We look at 9 crystals of two elements in this table. The minimum direct gaps were calculated with LDA (VWN), using FLEUR. Before these calculations, the structures had been relaxed with r2SCAN+rVV10. The mean atomic mass is not a calculated result. It follows from the formula.

```
crystal    structure  mean atomic mass (u)  minimum direct gap (eV)
WS2         P6_3/mmc                  82.7                      1.7
BN               R3m                  12.4                      4.6
PbSe            Cmcm                 143.1                      0.7
GeS             P3m1                  52.3                      1.6
BN             P-6m2                  12.4                      4.3
WS2              R3m                  82.7                      1.8
MoTe2       P6_3/mmc                 117.0                      1.0
WTe2        P6_3/mmc                 146.3                      1.0
BN       zinc blende                  12.4                      8.7
```

The minimum direct gap spans a range from 0.7 eV for PbSe to 8.7 eV for BN (zinc blende). In most cases a larger minimum direct gap goes with a lower mean atomic mass. The tendency does not always hold. For WS2 (R3m) the minimum direct gap is 1.8 eV, for GeS it is 1.6 eV. The mean atomic mass of WS2 (R3m) is 82.7 u, which is higher than the 52.3 u of GeS.